Data on films that contain nickel: surface energy and mean nearest-neighbour distance

Listed here are 10 films that contain nickel with their surface energy and mean nearest-neighbour distance, all calculated with SevenNet-l3i5 using SevenNet 0.13.0.

| crystal | crystal structure | film | surface energy (J/m²) | mean nearest-neighbour distance (Å) |
|---|---|---|---|---|
| Ni3S2(0001) | R32 | 4.8 Å | 0.972 | 2.2049 |
| MnFeNi(100) | I4mm | 3.6 Å | 2.389 | 2.3049 |
| Co2NiSi6(100) | Immm | 5.6 Å | 1.533 | 2.3095 |
| Ni2SiGe(110) | Pmm2 | 9.1 Å | 0.646 | 2.3209 |
| FeNi3(111) | Cu3Au type | 4.0 Å | 1.706 | 2.3976 |
| Al3NiRu(100) | I4mm | 9.2 Å | 2.048 | 2.4521 |
| Ni2Cu3(100) | C2/m | 7.2 Å | 1.880 | 2.4569 |
| Ni3Ge(111) | Cu3Au type | 8.1 Å | 1.487 | 2.4739 |
| Al6Ni5Cu(010) | Cmmm | 12.2 Å | 1.527 | 2.4756 |
| Ni3Sn(0001) | P6_3/mmc | 8.5 Å | 1.302 | 2.5470 |

Judged from this table, mean nearest-neighbour distance and surface energy are not related in any obvious manner. The mean nearest-neighbour distance of MnFeNi(100), 2.3049 Å, is close to that of Co2NiSi6(100), 2.3095 Å. Their surface energies, however, are 2.389 J/m² and 1.533 J/m².